Crystals of four elements: calculated formation energy, density and effective electron mass

The table below collects the formation energy, density and effective electron mass of 14 crystals of four elements, all of which were calculated at the r2SCAN+rVV10 level with the unnamed code.

```
crystal,formation energy (eV/atom),density (g/cm³),electron mass (mₑ)
SiPbTeC (R3m),0.5768,5.85,0.3
ScPbSbBr2 (P-6m2),-0.5828,4.07,0.4
Ba2ZrGeO6 (Amm2),-3.0607,6.48,0.4
ZnCdSn2O4 (P4mm),-1.2632,6.69,0.4
LiMoBiO6 (Imma),-1.5348,4.80,1.0
GeBiSb3Se7 (P3m1),-0.2873,6.23,0.2
Zr2SiSnO8 (Cmm2),-2.9805,5.64,1.9
Ca2ZrGeO6 (Amm2),-2.9765,4.45,0.4
Si3GeSn2C6 (P-62m),0.8403,3.96,0.4
La2HfPbO6 (R-3),-3.1931,7.91,1.5
KLaTi2O6 (I-42m),-3.3815,5.21,1.1
Ba2TaAlO6 (Fm-3m),-3.3802,7.65,0.9
MgZrGe2O5 (P3m1),-2.0620,4.16,0.7
Ge4Te2SeS (Pm),-0.1111,5.32,0.2
```

- The data suggest that the formation energy is generally lower in crystals whose effective electron mass is larger.
- One departure from the trend concerns LiMoBiO6 and Ba2ZrGeO6. Although the effective electron mass of LiMoBiO6 is larger, at 1.0 mₑ compared with 0.4 mₑ, its formation energy is higher, -1.5348 eV/atom against -3.0607 eV/atom.
- Averaged over the 9 crystals that contain oxygen, the effective electron mass is 0.9 mₑ, while the other crystals average 0.3 mₑ.